For 7 crystals of space group Pmm2, the band gap, effective hole mass and mean nearest-neighbour distance given below were obtained from r2SCAN calculations performed in the unnamed plane-wave code.

```
crystal      band gap (eV)  hole mass (mₑ)  mean nearest-neighbour distance (Å)
AlGaAsP                1.8            0.25                                 2.40
MnCd3Te4               1.5            0.30                                 2.79
Zr2CdPbS6              1.2            0.83                                 2.50
TiSnPb2O6              2.7            0.60                                 2.05
Al3In3Sb5As            0.8            0.13                                 2.68
ZrSnPb2O6              2.8            0.67                                 2.13
TaAlPb2O6              2.1            0.52                                 2.05
```

With 2.8 eV, ZrSnPb2O6 shows the largest band gap of the crystals listed, whereas Al3In3Sb5As shows the smallest band gap, 0.8 eV. A larger band gap generally goes with a smaller mean nearest-neighbour distance in this set. The tendency does not hold for ZrSnPb2O6 relative to TaAlPb2O6: with 2.8 eV against 2.1 eV, ZrSnPb2O6 has the larger band gap, but its mean nearest-neighbour distance of 2.13 Å is larger than that of TaAlPb2O6, 2.05 Å. The 3 crystals that contain oxygen have a mean band gap of 2.5 eV, the others one of 1.3 eV.